Values of volume per atom and density for 9 crystals of two elements follow. They were calculated with PBE in VASP 6.6.1. Mean atomic masses follow from the formulas, not from the calculations. As is usual for PBE, volumes are slightly overestimated and densities slightly underestimated.

\begin{tabular}{lrrr}
\hline
crystal & volume per atom (Å³) & mean atomic mass (u) & density (g/cm³) \\
\hline
Rh2O (P6\_3/mmc) & 11.9 & 73.9 & 10.34 \\
PdGe (P4/mmm) & 16.1 & 89.5 & 9.22 \\
GaCd (Fd-3m) & 21.7 & 91.1 & 6.97 \\
Zr2Ti (cubic Laves) & 22.1 & 76.8 & 5.77 \\
HfB12 (I4/mmm) & 7.5 & 23.7 & 5.26 \\
Zr2H3 (I4/mmm) & 13.4 & 37.1 & 4.60 \\
TiSi (P-1) & 15.5 & 38.0 & 4.06 \\
AlO4 (P6/mmm) & 10.3 & 18.2 & 2.93 \\
RbH2 (P1) & 21.2 & 29.2 & 2.29 \\
\hline
\end{tabular}

A larger volume per atom tends to go with a higher mean atomic mass, with some exceptions. The trend does not hold for RbH2 and Rh2O. RbH2 has the larger volume per atom, 21.2 Å³ against 11.9 Å³, but its mean atomic mass is lower, 29.2 u against 73.9 u. The volume per atom ranges from 7.5 Å³ for HfB12 to 22.1 Å³ for Zr2Ti.